**Crystals that contain nitrogen and their calculated volumes per atom**

The table lists the volumes per atom of 12 crystals that contain nitrogen, calculated with LDA in CP2K. The mean atomic mass column follows from the formulas and is not an outcome of the calculations.

\begin{tabular}{lrr}
\hline
crystal & volume per atom (Å³) & mean atomic mass (u) \\
\hline
Zr2Ti3N5 (C2/m) & 10.11 & 39.61 \\
ScGa2N3 (P3m1) & 12.09 & 37.74 \\
Al3Ga2BN6 (P3m1) & 9.80 & 26.27 \\
B6SbN5 (P-62m) & 10.51 & 21.39 \\
Mg4SbI2N (I-4m2) & 23.30 & 60.85 \\
Y2AlGaN4 (P2/m) & 11.29 & 41.32 \\
In2SbN (P-4m2) & 23.20 & 91.35 \\
Si3GeN4O2 (P1) & 12.00 & 24.49 \\
Si3GeSn2N8 (Cc) & 12.32 & 36.17 \\
ScInN2 (I-42d) & 14.52 & 46.95 \\
GaAl3N4 (I-42m) & 10.42 & 25.84 \\
Ga7AsN6 (R3m) & 12.43 & 46.22 \\
\hline
\end{tabular}

Volume per atom and mean atomic mass broadly go together in this set, with a larger volume per atom usually matched by a higher mean atomic mass. Si3GeN4O2 and Zr2Ti3N5 run against this tendency. The volume per atom of Si3GeN4O2 is larger (12.00 Å³ against 10.11 Å³), yet its mean atomic mass is lower (24.49 u against 39.61 u). With volume per atom values of 23.30 Å³ and 23.20 Å³, Mg4SbI2N and In2SbN are close in this respect. Their mean atomic mass, however, is 60.85 u and 91.35 u respectively.